# Results for crystals that contain gold: maximum zone-centre phonon frequency without LO shift and mean nearest-neighbour distance

The following 14 crystals that contain gold were calculated with SevenNet-l3i5 in SevenNet, and the table gives their maximum zone-centre phonon frequency without LO shift and mean nearest-neighbour distance. The column of mean atomic mass is included for reference and is determined by composition alone.

\begin{tabular}{lrrrr}
\hline
crystal & structure & mean atomic mass (u) & max. phonon at Γ, no LO shift (cm⁻¹) & mean nearest-neighbour distance (Å) \\
\hline
ScZr2AuO6 & I-42m & 52.0 & 759.1 & 2.182 \\
GaAuO3 & C2/c & 62.9 & 599.9 & 2.011 \\
AlGaAu2O4 & P-3m1 & 69.3 & 654.4 & 2.018 \\
InAuSnO4 & Pmc2\_1 & 70.6 & 592.2 & 2.106 \\
YAuSO & P3m1 & 83.5 & 471.7 & 2.234 \\
AuBiO3 & Ama2 & 90.8 & 615.9 & 2.092 \\
Ni2CuAuSn4 & P2/m & 106.6 & 223.8 & 2.607 \\
AuPbOF & P4/nmm & 109.8 & 339.9 & 2.558 \\
AuPtSi2 & P2\_1/m & 112.1 & 377.1 & 2.421 \\
CuAuSn2 & Pnnm & 124.5 & 170.4 & 2.729 \\
Ag3Au3Sn2 & R3m & 144.0 & 111.9 & 2.895 \\
Au8Sb3As & P4mm & 168.0 & 122.7 & 2.839 \\
LuAu & CsCl type & 186.0 & 69.4 & 3.060 \\
AuW & CsCl type & 190.4 & 133.3 & 2.807 \\
\hline
\end{tabular}

A larger mean nearest-neighbour distance mostly goes with a lower maximum zone-centre phonon frequency without LO shift in this set. ScZr2AuO6 and GaAuO3 do not follow this tendency. ScZr2AuO6 has the larger mean nearest-neighbour distance (2.182 Å against 2.011 Å), but its maximum zone-centre phonon frequency without LO shift (759.1 cm⁻¹) is higher than that of GaAuO3 (599.9 cm⁻¹). A mean maximum zone-centre phonon frequency without LO shift of 576.2 cm⁻¹ is found for the 7 crystals that contain oxygen, and one of 172.7 cm⁻¹ for the rest. ScZr2AuO6 has the highest maximum zone-centre phonon frequency without LO shift in this set (759.1 cm⁻¹). The lowest value is that of LuAu (69.4 cm⁻¹).